### Density, mean nearest-neighbour distance and band gap across crystals that contain yttrium

For this table we took 18 crystals that contain yttrium and ran PBE calculations in Quantum ESPRESSO to get their density, mean nearest-neighbour distance and band gap. The mean atomic mass was simply worked out from each formula and was not part of the calculated results. We should keep in mind that calculations of this kind do not settle whether all of these crystals can be made. Some are known only on paper.

| crystal | density (g/cm³) | mean nearest-neighbour distance (Å) | band gap (eV) | mean atomic mass (u) |
|---|---|---|---|---|
| YScSb4 (Amm2) | 6.6 | 3.1173 | 0.000 | 103 |
| YCoGe5 (P4/mmm) | 6.7 | 2.6411 | 0.000 | 73 |
| YNi2Ge2 (I4/mmm) | 7.2 | 2.5148 | 0.000 | 70 |
| La3YN4 (Pm-3m) | 6.5 | 2.6111 | 0.000 | 70 |
| YGaPbO4 (I4mm) | 7.5 | 2.0732 | 1.638 | 61 |
| La4Y2O9 (C2/m) | 6.2 | 2.3294 | 3.937 | 58 |
| YAlIn2N4 (I-42m) | 5.6 | 2.0328 | 1.103 | 50 |
| YGaN2 (P4/mmm) | 6.0 | 2.3300 | 0.000 | 47 |
| Y2O3 (P2_1/m) | 5.4 | 2.2621 | 2.882 | 45 |
| YAl2P (P6_222) | 3.5 | 2.5658 | 0.000 | 43 |
| CsYTi2O6 (P4/mmm) | 5.5 | 2.1177 | 1.516 | 41 |
| Y2AlN3 (P-3m1) | 5.4 | 2.3033 | 0.520 | 41 |
| YNbO4 (I4_1/a) | 5.4 | 1.9607 | 3.863 | 41 |
| YSc2GaN4 (R3m) | 5.3 | 2.2570 | 0.567 | 38 |
| YSc2N3 (P-3m1) | 4.9 | 2.3086 | 0.000 | 37 |
| YHO (Fddd) | 4.1 | 2.2306 | 2.214 | 35 |
| YSc2Al2N5 (C2/m) | 4.6 | 2.1419 | 0.646 | 30 |
| YAlSi2O7 (C2/m) | 3.8 | 1.7100 | 4.602 | 26 |

On the whole, mean atomic mass and density moved together here. Where the mean atomic mass was higher, the density was mostly higher. YAl2P and YSc2GaN4 were among the cases that broke the trend. With 43 u, YAl2P had a mean atomic mass that was higher than the 38 u of YSc2GaN4, and still its density of 3.5 g/cm³ was lower than the 5.3 g/cm³ of YSc2GaN4. We saw that YAl2P was less dense than YSc2GaN4 despite its heavier atoms. They simply took up more room, at 20.78 Å³ per atom versus 11.84 Å³. Another case like that was YScSb4 versus YGaPbO4. The mean atomic mass of YScSb4 came out at 103 u and that of YGaPbO4 at 61 u, so YScSb4 was ahead there, but the density of YScSb4 was lower at 6.6 g/cm³, compared with 7.5 g/cm³ for YGaPbO4. Even with heavier atoms, YScSb4 ended up less dense than YGaPbO4, since its volume per atom was 26.09 Å³ and that of YGaPbO4 was only 13.65 Å³. When we split the table, the 5 crystals that contain aluminium averaged a density of 4.6 g/cm³ and the rest one of 5.9 g/cm³.